For 7 crystals that contain selenium, we calculated the density, shear modulus and formation energy with PBE+D3(BJ) in Quantum ESPRESSO, and the results are collected below.

| crystal | structure | density (g/cm³) | shear modulus (GPa) | formation energy (eV/atom) |
|---|---|---|---|---|
| Al2Se2BrCl | Pmm2 | 4.01 | 23.71 | −1.0803 |
| Al2SeS | R3m | 2.99 | 19.79 | −0.7802 |
| Zn3SeS2 | C222 | 5.10 | 38.62 | −0.6498 |
| GaInSe2 | R3m | 5.35 | 17.84 | −0.4937 |
| InSe | P-6m2 | 5.51 | 15.16 | −0.4784 |
| InSe | P6_3/mmc | 5.48 | 14.14 | −0.4764 |
| TeSe11 | C2 | 5.52 | 19.17 | 0.0032 |

The shear modulus is highest for Zn3SeS2 and lowest for InSe (P6_3/mmc), at 38.62 GPa and 14.14 GPa respectively. Broadly speaking, crystals whose formation energy is higher mostly have a lower shear modulus.

One exception is TeSe11 against InSe (P-6m2): TeSe11 has the higher formation energy (0.0032 eV/atom against −0.4784 eV/atom), yet its shear modulus is higher, at 19.17 GPa compared with 15.16 GPa. Taking only the 3 crystals that contain indium, the mean shear modulus is 15.71 GPa. For the others it is 25.32 GPa.